This table holds calculated density of states near the Fermi level and Fermi velocity for 6 crystals that contain molybdenum. The calculations were done in VASP at the r2SCAN+SOC level. The calculations used structures that had first been relaxed with r2SCAN. Unlike the other columns, the mean atomic mass is taken from the formula, not from the calculations.

```
crystal  structure  DOS within 0.2 eV of the Fermi level (states/eV per atom)  mean Fermi velocity (×10⁵ m/s)  mean atomic mass (u)
WMoSiC        Pmm2                                                      0.455                            3.71                 79.97
NbMo3         Cmmm                                                      0.474                            7.30                 95.19
WMoN2         Pmm2                                                      0.517                            5.34                 76.95
WMo3          Cmmm                                                      0.536                            7.48                117.92
TiMoN2       P-6m2                                                      0.559                            2.41                 42.96
TaMoSi2       R-3m                                                      0.820                            3.88                 83.27
```

We see no clear connection between the density of states near the Fermi level and the Fermi velocity of these crystals. The density of states near the Fermi level ranges from 0.455 states/eV per atom for WMoSiC to 0.820 states/eV per atom for TaMoSi2. The mean density of states near the Fermi level is 0.503 states/eV per atom for the 3 crystals that contain tungsten and 0.618 states/eV per atom for all others.